## Calculated minimum direct gaps for crystals that contain iodine

This table holds minimum direct gaps for 8 crystals that contain iodine. The values come from revPBE calculations in FLEUR. Structure relaxation was done separately, with PBEsol. The mean atomic mass is not a calculated result but follows from the formula.

| crystal | structure | minimum direct gap (eV) | mean atomic mass (u) |
|---|---|---|---|
| LiI | rock salt | 4.641 | 66.9 |
| SrIF | P4/nmm | 4.522 | 77.8 |
| Na6CdI8 | Fm-3m | 2.753 | 84.4 |
| BaSrI2F2 | R-3m | 2.750 | 86.1 |
| SrCdAsI | Pmm2 | 1.404 | 100.5 |
| CsGeI2F | P4/mmm | 0.581 | 95.7 |
| CsGeI2Br | P4/mmm | 0.291 | 107.8 |
| CsGeI2Cl | P4/mmm | 0.288 | 99.0 |

Mean atomic mass and minimum direct gap mostly move in opposite directions here. Compare SrCdAsI and CsGeI2F: the mean atomic mass is 100.5 u against 95.7 u, the minimum direct gap 1.404 eV against 0.581 eV, so SrCdAsI combines a higher mean atomic mass with a minimum direct gap that is larger. The minimum direct gap averages 0.387 eV over the 3 crystals that contain germanium and 3.214 eV over all others.